## Calculated effective hole mass and minimum direct gap of crystals of space group Pm

In this table you will find 7 crystals of space group Pm. I computed their effective hole mass and minimum direct gap with r2SCAN, running GPAW 26.7.0. I have included the mean atomic mass, but it was not calculated in the same sense as the other columns. It comes from the formula alone.

| crystal | hole mass (mₑ) | minimum direct gap (eV) | mean atomic mass (u) |
|---|---|---|---|
| Nb2VPO10 | 4.384 | 1.340 | 30.6 |
| Zr2HfSiO8 | 2.107 | 3.377 | 43.1 |
| HfTi2SiO8 | 1.849 | 2.169 | 35.9 |
| Zn5HgSe6 | 0.278 | 1.161 | 83.4 |
| AlIn3P4 | 0.276 | 1.601 | 61.9 |
| AlIn3As4 | 0.119 | 0.608 | 83.9 |
| AlIn3Sb4 | 0.085 | 0.460 | 107.3 |

Where the minimum direct gap is larger, the mean atomic mass is mostly lower. I would point to Zr2HfSiO8 and Nb2VPO10 as a case that goes against this. Although Zr2HfSiO8 has the larger minimum direct gap (3.377 eV, compared with 1.340 eV), its mean atomic mass (43.1 u) is higher than that of Nb2VPO10 (30.6 u). Consider AlIn3P4 1.601 eV, AlIn3As4 0.608 eV, AlIn3Sb4 0.460 eV. Each step replaces an element by the next one down the same group, and each step lowers the minimum direct gap.